## Band gaps of crystals of space group Pmn2_1 that contain sulfur

I ran PBEsol calculations in GPAW 26.7.0 for 14 crystals of space group Pmn2_1 that contain sulfur. The table gives their band gaps. The mean atomic mass is simply taken from the composition.

```
crystal,band gap (eV),mean atomic mass (u)
Hg2SeS,0.00,128
CoSbS,0.00,71
CoAsS,0.00,55
CuSbS2,0.00,62
CdHgS2,0.26,94
MgHg2S3,0.31,87
ZnCu2GeS4,0.54,49
MgPb2S3,0.82,89
MgCd2S3,1.47,58
Zn2SeS,1.54,60
AlInS2,1.64,51
Li2CdGeS4,2.25,41
MgZn2S3,2.34,42
Li3PS4,2.67,23
```

In the series MgZn2S3 2.34 eV, MgCd2S3 1.47 eV, MgHg2S3 0.31 eV, one element moves down its group. Each step lowers the band gap. Mean atomic mass and band gap mostly move in opposite directions. Where the mean atomic mass is higher, the band gap is usually smaller. MgPb2S3 and CoAsS go against this. MgPb2S3 has the higher mean atomic mass, 89 u against 55 u. Yet its band gap is larger, 0.82 eV against 0.00 eV.